**Calculated lattice parameter c, density of states near the Fermi level and volume per atom of crystals of the NiAs type that contain silicon**

For 7 crystals of the NiAs type that contain silicon, the lattice parameter c, density of states near the Fermi level and volume per atom were calculated with PBE using Quantum ESPRESSO and are given below.

\begin{tabular}{lrrr}
\hline
crystal & c (Å) & DOS within 0.2 eV of the Fermi level (states/eV per atom) & volume per atom (Å³) \\
\hline
SiPb & 7.515 & 0.6 & 25.61 \\
RuSi & 5.971 & 0.5 & 14.36 \\
CoSi & 5.027 & 0.5 & 12.40 \\
NiSi & 4.809 & 0.4 & 12.87 \\
CaSi & 9.059 & 0.4 & 25.07 \\
HfSi & 6.650 & 0.3 & 20.15 \\
SiC & 4.756 & 0.1 & 8.49 \\
\hline
\end{tabular}

The largest volume per atom in the table is found for SiPb (25.61 Å³), the smallest for SiC (8.49 Å³). In most cases, the lattice parameter c is larger where the volume per atom is larger. An exception is formed by SiPb and CaSi: SiPb has the larger volume per atom (25.61 Å³ against 25.07 Å³), yet its lattice parameter c is smaller (7.515 Å against 9.059 Å).